The table holds calculated outward shift of the neighbours and density of states near the Fermi level for 11 point defects in crystals that contain copper. All runs used r2SCAN in the unnamed code.

```
crystal	crystal structure	defect	mean outward shift of neighbours (Å)	DOS within 0.4 eV of the Fermi level (states/eV per atom)
Cu2H	R-3m	Cu vacancy, cell of 35 atoms	0.04	0.16
Ba2CuHgO4	P4/mmm	Ba vacancy, cell of 31 atoms	0.17	0.23
CuAuSn2	P3m1	Cu-on-Sn antisite (site 4 of 6), cell of 36 atoms	-0.06	0.34
TiCuW	P3m1	W-on-Ti antisite, cell of 27 atoms	-0.01	0.90
Cu3AuSn4	P2/m	Au vacancy, cell of 31 atoms	-0.13	0.33
CuAg2Mo2	I4mm	Ag-on-Cu antisite, cell of 25 atoms	0.06	0.69
Cu5AuSn2	Amm2	Sn-on-Cu antisite (site 3 of 3), cell of 32 atoms	0.10	0.25
LuCu5	F-43m	Lu vacancy, cell of 23 atoms	-0.04	0.43
Y3ScCu4	Im-3m	Y vacancy, cell of 31 atoms	0.14	0.68
Al2CuIr	Cmme	Cu vacancy, cell of 31 atoms	-0.04	0.08
Al4CuIr	I422	Ir vacancy, cell of 23 atoms	-0.06	0.35
```

Of all entries, the W-on-Ti antisite in TiCuW shows the highest density of states near the Fermi level, 0.90 states/eV per atom. At the other end is the Cu vacancy in Al2CuIr, with 0.08 states/eV per atom. In this table, the outward shift of the neighbours and the density of states near the Fermi level show no clear relation.